Calculated shear modulus and formation energy for crystals that contain selenium

The table below lists shear modulus and formation energy for 19 crystals that contain selenium, all calculated with PBEsol in the unnamed code.

| crystal | structure | shear modulus (GPa) | formation energy (eV/atom) |
|---|---|---|---|
| Mg8TeSeS6 | Pm | 16.12 | −1.312 |
| MgSe | rock salt | 44.32 | −1.264 |
| CaSn3Se4 | Pm-3m | 29.57 | −0.852 |
| NaLiGa2Se4 | C222_1 | 8.53 | −0.808 |
| Nb4Se3S | P-6m2 | 90.29 | −0.799 |
| MgZnCd2TeSe3 | P1 | 16.97 | −0.676 |
| AlGaIn2Se6 | P-6m2 | 19.58 | −0.460 |
| In2Cu2Se3S | C2 | 23.68 | −0.433 |
| Ga2CuAgSe4 | I-4 | 24.18 | −0.426 |
| Cd5HgTe4Se2 | P3m1 | 13.57 | −0.386 |
| CdHg2SeS2 | Cmc2_1 | 15.27 | −0.331 |
| GaAgTeSe | I2_12_12_1 | 17.68 | −0.305 |
| PdSe | NiAs type | 11.22 | −0.299 |
| FeCu3Se2S2 | P-42m | 19.75 | −0.251 |
| Ag2SnSeS2 | Cmc2_1 | 13.54 | −0.225 |
| HgSe | wurtzite | 13.98 | −0.203 |
| Ge4TeSe3 | R3m | 30.82 | −0.190 |
| In3Ag3Te5Se | Cm | 22.47 | −0.189 |
| Cu2AgSbSe4 | I-42m | 18.30 | −0.122 |

For these crystals, knowing the shear modulus tells you little about the formation energy. Splitting the table, the 3 crystals that contain magnesium average −1.084 eV/atom in formation energy, and the others −0.392 eV/atom. The highest formation energy in the table belongs to Cu2AgSbSe4 at −0.122 eV/atom, and the lowest to Mg8TeSeS6 at −1.312 eV/atom.